This table contains calculated Poisson's ratio, minimum optical phonon frequency and elastic constant C44 for 10 crystals of three elements. Method: PET-OMat-S. Program: UPET 0.3.1.

| crystal | structure | Poisson's ratio | min. optical phonon at Γ (cm⁻¹) | C44 (GPa) |
|---|---|---|---|---|
| Fe6CuPt | P4/mmm | 0.3553 | 107.8 | 93 |
| NbAl2Ru | I-4m2 | 0.3807 | 125.1 | 58 |
| Si5Ge5C2 | P3m1 | 0.2425 | 45.0 | 47 |
| Cu3AgPt2 | P3m1 | 0.3357 | 36.9 | 43 |
| Ni3Ag4Mo | R3m | 0.3783 | 35.6 | 40 |
| AlIn2As3 | I-4m2 | 0.2709 | 52.9 | 38 |
| CuPTe2 | R-3m | 0.3103 | −44.0 | 37 |
| NiAgSn | I4/mmm | 0.3462 | 66.5 | 37 |
| ZrFe6Ge4 | R-3m | 0.3042 | 72.9 | 34 |
| CaGa2H2 | P-3m1 | 0.2273 | 66.1 | 32 |

Sorting the entries by Poisson's ratio does not bring the minimum optical phonon frequency into any clear order. Of all entries, NbAl2Ru has the highest minimum optical phonon frequency, 125.1 cm⁻¹, and CuPTe2 the lowest minimum optical phonon frequency, −44.0 cm⁻¹. Where a frequency in the table is negative, the mode is imaginary. This indicates that the structure, as given, is not stable.